The following 10 crystals that contain copper are listed with their maximum atomic spin moment and density of states near the Fermi level, as calculated with LDA in the program SIESTA 5.4.2. All structures used here had previously been relaxed with PBEsol.

| crystal | structure | max. spin moment of an atom (μB) | DOS within 0.2 eV of the Fermi level (states/eV per atom) |
|---|---|---|---|
| MnCu2SnS4 | I-42m | 4.151 | 0.2 |
| HfVCu2O4 | P4/mmm | 2.005 | 0.4 |
| CsVCuN2 | P-4m2 | 0.240 | 0.5 |
| HfTiCu3 | P4mm | 0.237 | 0.5 |
| Sc2CuO4 | R3m | 0.000 | 0.8 |
| Zn2Cu3O5 | R-3m | 0.000 | 0.8 |
| Co5Cu3 | Fmm2 | 1.488 | 1.0 |
| Co6Cu | R-3m | 1.563 | 1.0 |
| CoNi2Cu | C2/m | 1.565 | 1.1 |
| AlGaCo2Cu2Ru2 | P4mm | 0.931 | 1.2 |

No consistent pattern links the density of states near the Fermi level to the maximum atomic spin moment in these data. The highest density of states near the Fermi level in the table belongs to AlGaCo2Cu2Ru2 (1.2 states/eV per atom), the lowest to MnCu2SnS4 (0.2 states/eV per atom).